Surface energy, mean nearest-neighbour distance and work function of films that contain silver

This page collects surface energy, mean nearest-neighbour distance and work function for 7 films that contain silver. All values come from r2SCAN calculations in the unnamed plane-wave code.

| crystal | crystal structure | film | surface energy (J/m²) | mean nearest-neighbour distance (Å) | work function (eV) |
|---|---|---|---|---|---|
| InNiAg(100) | I4mm | 4.7 Å | 1.3 | 2.6070 | 4.303 |
| Th2Ag(101) | I4/mcm | 11.3 Å | 1.3 | 3.0870 | 3.237 |
| Zn2Ag(10-10) | P6_3/mmc | 13.1 Å | 1.0 | 2.5878 | 4.315 |
| NiCuAgSn(110) | F-43m | 8.9 Å | 0.9 | 2.5976 | 4.430 |
| MgTiTlAg(110) | F-43m | 4.8 Å | 0.8 | 2.7718 | 3.989 |
| In2Ag(101) | I4/mcm | 11.1 Å | 0.5 | 2.8760 | 4.129 |
| In2AgAsSe2(100) | I-4m2 | 6.4 Å | 0.5 | 2.5991 | 4.692 |

The table shows a tendency for work function to fall where mean nearest-neighbour distance rises. The tendency does not hold for In2AgAsSe2(100) and Zn2Ag(10-10). With 2.5991 Å against 2.5878 Å, In2AgAsSe2(100) has the larger mean nearest-neighbour distance, yet its work function (4.692 eV) is larger than that of Zn2Ag(10-10) (4.315 eV). For work function, the values run between 3.237 eV for Th2Ag(101) and 4.692 eV for In2AgAsSe2(100).